We consider here 6 crystals of space group R-3m that contain carbon, whose density of states near the Fermi level and lattice parameter a were computed with PBE+D3(BJ) in VASP and are listed in the table that follows.

| crystal | DOS within 0.2 eV of the Fermi level (states/eV per atom) | a (Å) |
|---|---|---|
| Ta2CS2 | 0.26 | 3.259 |
| Ta4C3 | 0.29 | 3.114 |
| Nb2CS2 | 0.29 | 3.251 |
| Nb4C3 | 0.39 | 3.120 |
| Au4C3 | 0.42 | 3.225 |
| Zr4C3 | 0.43 | 3.323 |

The extremes of lattice parameter a are found in Zr4C3 (3.323 Å) and Ta4C3 (3.114 Å). The density of states near the Fermi level does not appear to follow the lattice parameter a in any consistent way here. Although the lattice parameter a of Ta4C3, 3.114 Å, is close to that of Nb4C3, 3.120 Å, their densities of states near the Fermi level differ markedly, at 0.29 states/eV per atom and 0.39 states/eV per atom.